The table below lists change in volume per atom and distance to the site's neighbours for 9 point defects in crystals that contain iron. All values are calculated, using PET-OMat-S in UPET 0.3.1.

| crystal | crystal structure | defect | change in volume (%) | mean distance to neighbours (Å) |
|---|---|---|---|---|
| ZrFe2 | cubic Laves | Mn-doped, cell of 24 atoms | 0.18 | 2.495 |
| HfFe2 | cubic Laves | 6.25% Mn | 0.05 | 2.460 |
| BiFeO3 | R3c | Zn-doped, cell of 30 atoms | -3.63 | 2.243 |
| Fe2O3 | R-3c | 16.7% P | 13.55 | 2.434 |
| FeCo2 | P-3m1 | 11.1% Pt | 1.84 | 2.562 |
| Fe2B | I4/mcm | 12.5% C | -0.31 | 2.157 |
| Fe2Ni | I4/mmm | 11.1% Zn | 0.93 | 2.533 |
| Ta3Fe | Fm-3m | V-doped, cell of 32 atoms | -0.86 | 2.720 |
| LiLa2FeO6 | R-3 | Hf-doped, cell of 40 atoms | 0.95 | 2.456 |

The largest change in volume per atom in the table belongs to Fe2O3 with 16.7% P (13.55 %). The smallest belongs to Zn-doped BiFeO3 (-3.63 %). There is no clear trend between change in volume per atom and distance to the site's neighbours in these crystals.